Listed here are 8 crystals that contain nitrogen with their transverse speed of sound, formation energy and Young's modulus. These are calculated values, obtained with PET-OMat-S+D3(BJ) in UPET, not measurements. The mean atomic mass is not a result of the calculations. It follows directly from the chemical formula.

```
crystal     structure  transverse speed of sound (km/s)  mean atomic mass (u)  formation energy (eV/atom)  Young's modulus (GPa)
AlInAsN3         P2_1                              3.20                 43.12                     −0.2517                    147
Sc2GaIn2N5        R3m                              3.84                 45.93                     −0.7972                    251
Al2Ga2InN5         Cm                              4.29                 37.83                     −0.8390                    247
YScIn2N4         Pmm2                              3.77                 52.44                     −0.9309                    244
TaNb2N3            Cm                              4.64                 68.13                     −1.2360                    555
YScInN3          Cmcm                              4.20                 48.45                     −1.2677                    274
Y2Sc2InN5         R3m                              4.42                 45.26                     −1.5641                    284
Y2ScAlN4         P2/m                              4.69                 38.22                     −1.6737                    286
```

The Young's modulus ranges from 147 GPa for AlInAsN3 to 555 GPa for TaNb2N3. The Young's modulus and the transverse speed of sound tend to go together here. Where the Young's modulus is higher, the transverse speed of sound is mostly higher as well. Compare Sc2GaIn2N5 with Al2Ga2InN5: the Young's modulus of Sc2GaIn2N5 is higher (251 GPa against 247 GPa), while its transverse speed of sound is lower (3.84 km/s against 4.29 km/s). This runs against the tendency.